Using UPET with PET-OMAD-S, we computed the density and volume per atom of 11 crystals of four elements. The table gives the values. The mean atomic mass was not a result of the calculations. It follows from the formula.

| crystal | structure | density (g/cm³) | mean atomic mass (u) | volume per atom (Å³) |
|---|---|---|---|---|
| YAlB2N4 | R3m | 4.25 | 24.2 | 9.5 |
| LiNbGeO5 | Pnma | 4.27 | 31.6 | 12.3 |
| BaZrAl2O6 | P4/mmm | 6.03 | 37.9 | 10.4 |
| Ti2VMoSi4 | Pmm2 | 5.24 | 44.4 | 14.1 |
| Al3GaAs2P2 | P-1 | 3.40 | 45.3 | 22.1 |
| Al2Ga3Sb3As2 | R3m | 4.94 | 77.8 | 26.2 |
| Al2Ga3Sb4P | Imm2 | 4.83 | 78.1 | 26.8 |
| Sc2TaNbSe6 | R3 | 6.45 | 83.8 | 21.6 |
| In8Sb6AsP | Imm2 | 5.60 | 109.7 | 32.5 |
| YOs2ReSi2 | Cmmm | 12.27 | 118.6 | 16.1 |
| ZnCdHg2Te4 | Cm | 6.90 | 136.2 | 32.8 |

- On the whole, the density tended to be higher where the mean atomic mass was higher.
- Comparing Al2Ga3Sb4P with BaZrAl2O6 gave an exception. Al2Ga3Sb4P had a higher mean atomic mass, 78.1 u against 37.9 u, and still a density that was lower, 4.83 g/cm³ against 6.03 g/cm³.
- More room per atom (26.8 Å³ for Al2Ga3Sb4P, 10.4 Å³ for BaZrAl2O6) explained why Al2Ga3Sb4P was less dense than BaZrAl2O6 even with heavier atoms.